Calculated minimum direct gaps of crystals that contain palladium

The following table reports calculated minimum direct gaps for 15 crystals that contain palladium. The calculations were made with r2SCAN, and VASP was used throughout. All structures used here were first relaxed with PBEsol. The mean atomic mass given in the table is determined by the composition alone and does not derive from the calculations.

| crystal | structure | mean atomic mass (u) | minimum direct gap (eV) |
|---|---|---|---|
| Na2Pd3Se4 | Fddd | 75.68 | 0.727 |
| K2PdBr4 | P4/mmm | 72.03 | 1.495 |
| Rb2Pd3Se4 | Fddd | 89.56 | 1.218 |
| PdF4 | I4_1md | 36.48 | 1.198 |
| PdPtS2 | Pmm2 | 91.41 | 0.256 |
| FePdAs2Se2 | P2_1 | 78.34 | 0.697 |
| Li2PdH4 | I4/mmm | 17.76 | 2.297 |
| Li2PdO2 | Immm | 30.46 | 2.188 |
| Na2PdH4 | I4/mmm | 22.35 | 2.620 |
| PdP2 | C2/c | 56.12 | 0.864 |
| Rb4PdPtC4 | C2/m | 69.14 | 1.445 |
| K2PdO2 | Immm | 43.32 | 1.801 |
| ZnPdP4 | Pc | 49.28 | 0.983 |
| PdAs2 | C2/c | 85.42 | 0.658 |
| HgPdP4 | Pc | 71.82 | 0.740 |

Of the crystals in the table, Na2PdH4 has the largest minimum direct gap, at 2.620 eV, and PdPtS2 the smallest, at 0.256 eV. As a rule, the mean atomic mass and the minimum direct gap move in opposite directions in this table, although individual crystals may depart from this. The tendency does not hold for K2PdBr4 and ZnPdP4. With a mean atomic mass of 72.03 u, K2PdBr4 lies above ZnPdP4 at 49.28 u, yet the minimum direct gap of K2PdBr4 is larger, with 1.495 eV against 0.983 eV.